For 12 crystals that contain lanthanum, the elastic constant C33, volume per atom and elastic constant C13 were calculated with PET-OMat-S using UPET, and the results are given in the table. Unlike the other quantities, the mean atomic mass was not calculated but derived from the formula.

\begin{tabular}{lrrrr}
\hline
crystal & C33 (GPa) & volume per atom (Å³) & mean atomic mass (u) & C13 (GPa) \\
\hline
LaHf3Bi5 (P-62m) & 40.22 & 40.829 & 191 & 31 \\
LaMg2Pt9 (R-3m) & 284.61 & 18.234 & 162 & 106 \\
LaOs3Sn2 (P6/mmm) & 321.55 & 20.362 & 158 & 114 \\
La2AgAuSb4 (P-4m2) & 76.74 & 26.606 & 134 & 43 \\
La2CuRuSb4 (P-4m2) & 82.99 & 25.395 & 116 & 53 \\
La2Zn3Pd4Ge3 (P6/mmm) & 146.95 & 18.888 & 93 & 65 \\
LaCeCo2Si2 (P4mm) & 123.29 & 19.368 & 76 & 48 \\
LaIn2N3 (P-3m1) & 241.06 & 14.781 & 68 & 88 \\
LaGa2N3 (P-3m1) & 306.21 & 12.448 & 53 & 77 \\
LaAl2N3 (P-3m1) & 425.51 & 11.384 & 39 & 89 \\
LaCeH6 (R-3m) & 161.93 & 10.502 & 36 & 26 \\
Li6LaSc (R-3m) & 28.82 & 22.923 & 28 & 16 \\
\hline
\end{tabular}

The highest elastic constant C33 in the table is found for LaAl2N3 (425.51 GPa), and the lowest elastic constant C33 for Li6LaSc (28.82 GPa). A broad positive relation between elastic constant C13 and elastic constant C33 is seen: the crystals with a higher elastic constant C13 mostly show a higher elastic constant C33. One deviation is seen for La2CuRuSb4 compared with LaCeH6: the elastic constant C13 is higher for La2CuRuSb4 (53 GPa) than for LaCeH6 (26 GPa), whereas the elastic constant C33 of La2CuRuSb4 (82.99 GPa) is lower than that of LaCeH6 (161.93 GPa). The 3 crystals that contain nitrogen have a mean elastic constant C33 of 324.26 GPa, compared with 140.79 GPa for the remaining crystals. For LaIn2N3 and LaAl2N3, the elastic constant C13 is almost identical (88 GPa against 89 GPa), whereas the elastic constant C33 differs clearly (241.06 GPa against 425.51 GPa).